Films that contain vanadium: mean nearest-neighbour distance, surface energy and work function

The mean nearest-neighbour distance, surface energy and work function of 8 films that contain vanadium are shown below. They were computed with VASP 6.6.1 at the PBEsol level.

```
crystal        crystal structure    film  mean nearest-neighbour distance (Å)  surface energy (J/m²)  work function (eV)
V2N(110)                I4_1/amd   4.2 Å                                1.886                   3.11               3.755
VC(11-20)                WC type   7.0 Å                                1.982                   2.79               3.834
Nb3V(100)                   Pmma   6.4 Å                                2.584                   2.74               3.845
V2AlC(11-20)            P6_3/mmc   7.2 Å                                2.122                   3.17               3.851
NbVCN(11-20)                P3m1   8.7 Å                                2.020                   2.89               3.962
HfVNiSi2(100)              I-4m2   3.7 Å                                2.396                   2.06               4.012
VWN2(100)                   Imm2   5.6 Å                                2.012                   2.99               4.503
VAu4(110)                   I4/m  13.6 Å                                2.763                   1.45               5.007
```

The table shows a tendency. The higher the surface energy, the smaller the mean nearest-neighbour distance, in most cases. V2AlC(11-20) goes against this tendency when set beside VC(11-20). Its surface energy is higher (3.17 J/m² against 2.79 J/m²). Its mean nearest-neighbour distance is larger (2.122 Å against 1.982 Å). The surface energy ranges from 1.45 J/m² for VAu4(110) to 3.17 J/m² for V2AlC(11-20).